Crystals that contain copper: degree of spin polarisation near the Fermi level, volume per atom and maximum atomic spin moment

We calculated the degree of spin polarisation near the Fermi level, volume per atom and maximum atomic spin moment of 11 crystals that contain copper. The method was PBEsol, and the program was VASP 6.6.1.

| crystal | structure | degree of spin polarisation (%) | volume per atom (Å³) | max. spin moment of an atom (μB) |
|---|---|---|---|---|
| Mn2Cu3 | C2/m | 27 | 11.931 | 3.030 |
| CoCuPd | P-3m1 | 62 | 12.317 | 1.733 |
| InCuO2 | P-6m2 | 42 | 13.187 | 0.174 |
| Cu2HgSnO4 | I-42m | 46 | 13.697 | 0.144 |
| Cs2CoCuF6 | Fm-3m | 52 | 14.663 | 2.650 |
| CeCu2BiSe2O2 | P4mm | 93 | 16.769 | 0.800 |
| CoCuAgBi | P3m1 | 36 | 17.465 | 1.044 |
| NiCuCl4 | Cmmm | 63 | 18.801 | 1.056 |
| ErYCu2 | Heusler | 62 | 19.881 | 2.501 |
| KMnCu3S4 | P-43m | 100 | 20.296 | 2.623 |
| EuCuSb | P6_3/mmc | 97 | 23.119 | 6.563 |

Sorting by volume per atom roughly sorts the crystals by degree of spin polarisation near the Fermi level as well. Where the volume per atom is larger, the degree of spin polarisation near the Fermi level is usually higher. An example against the trend is CoCuAgBi. Its volume per atom of 17.465 Å³ exceeds the 12.317 Å³ of CoCuPd. Its degree of spin polarisation near the Fermi level of 36 % is nonetheless lower than that of CoCuPd, which is 62 %.

The tendency also fails for ErYCu2 compared with CeCu2BiSe2O2. The volume per atom is 19.881 Å³ for ErYCu2 and 16.769 Å³ for CeCu2BiSe2O2, so ErYCu2 has the larger volume per atom. The degree of spin polarisation near the Fermi level is 62 % for ErYCu2 and 93 % for CeCu2BiSe2O2, so that of ErYCu2 is lower. Of all crystals listed, EuCuSb has the largest volume per atom (23.119 Å³). Mn2Cu3 has the smallest volume per atom (11.931 Å³).